Below are 16 crystals that contain mercury with their bulk modulus, Poisson's ratio, mean nearest-neighbour distance and Young's modulus, all computed with PBEsol using VASP.

| crystal | structure | bulk modulus (GPa) | Poisson's ratio | mean nearest-neighbour distance (Å) | Young's modulus (GPa) |
|---|---|---|---|---|---|
| Zn2Hg2TeS3 | P3m1 | 57.8 | 0.37 | 2.4436 | 46.6 |
| HgPb3F8 | Pm-3m | 83.1 | 0.38 | 2.4657 | 61.9 |
| MgHgS2 | P6_3mc | 58.7 | 0.37 | 2.4773 | 44.5 |
| Zr2CdHgS6 | R32 | 87.6 | 0.36 | 2.4859 | 71.3 |
| Hg6TeS5 | P31m | 55.6 | 0.38 | 2.5713 | 40.8 |
| Mg2ZnHgTe3S | Pmm2 | 43.4 | 0.34 | 2.5827 | 41.2 |
| MgHg4Se5 | I-4m2 | 50.4 | 0.37 | 2.6345 | 38.9 |
| HgZnTe2 | P6_3mc | 44.6 | 0.33 | 2.6793 | 45.3 |
| Cd2HgTe2Se | I-4m2 | 44.8 | 0.36 | 2.7370 | 38.9 |
| HgPd3 | Cu3Au type | 175.1 | 0.39 | 2.8119 | 113.9 |
| CdHg4Te5 | I-4m2 | 40.8 | 0.35 | 2.8194 | 37.8 |
| Hg4TeSe3 | Cmmm | 68.5 | 0.36 | 2.8561 | 58.0 |
| K4HgAs2 | R-3m | 16.2 | 0.29 | 2.9798 | 20.7 |
| Cs2HgSnTe4 | I-42m | 16.2 | 0.30 | 3.0367 | 19.0 |
| Hg3PbTe4 | Pm-3m | 52.5 | 0.35 | 3.0629 | 46.3 |
| Hg2Pb | P6/mmm | 53.3 | 0.44 | 3.0825 | 18.0 |

A higher Poisson's ratio generally goes with a higher bulk modulus here, though not in every case. The tendency fails for Hg2Pb compared with Zr2CdHgS6. Its Poisson's ratio is higher (0.44 against 0.36), but its bulk modulus is lower (53.3 GPa against 87.6 GPa). The highest Poisson's ratio belongs to Hg2Pb, at 0.44, and the lowest Poisson's ratio to K4HgAs2, at 0.29. Mean Poisson's ratio: 0.39 for the 3 crystals that contain lead, 0.35 for the remaining ones.